Below are maximum shift of a host atom and defect formation energy for 9 point defects in crystals that contain manganese. All values come from PET-OMat-S calculations run in UPET.

```
crystal   crystal structure                                      defect  max. shift of a host atom (Å)  defect formation energy (eV)
TiMnRh2             Heusler         Mn-on-Rh antisite, cell of 32 atoms                          0.038                          1.05
LiMnPd2             Heusler                Pd vacancy, cell of 31 atoms                          0.069                          1.65
MnCuAs                 Pnma         As-on-Cu antisite, cell of 24 atoms                          0.689                          1.12
MnGaCo2             Heusler         Ga-on-Co antisite, cell of 32 atoms                          0.086                          0.76
Mn3W3C                Fd-3m            C interstitial, cell of 29 atoms                          0.512                          1.46
MnInNi2             Heusler         In-on-Ni antisite, cell of 32 atoms                          0.138                          1.57
MnNiSb         half-Heusler                Ni vacancy, cell of 23 atoms                          0.103                          1.25
Rb2MnS2                Ibam            H interstitial, cell of 31 atoms                          0.435                          0.85
Li2MnCl4             I4/mmm  Cl vacancy (5-fold site), cell of 27 atoms                          0.267                          3.83
```

No crystal in the table exceeds the defect formation energy of the Cl vacancy in Li2MnCl4, 3.83 eV, and none falls below that of the Ga-on-Co antisite in MnGaCo2, 0.76 eV. No consistent trend connects the defect formation energies to the maximum shifts of a host atom in this set.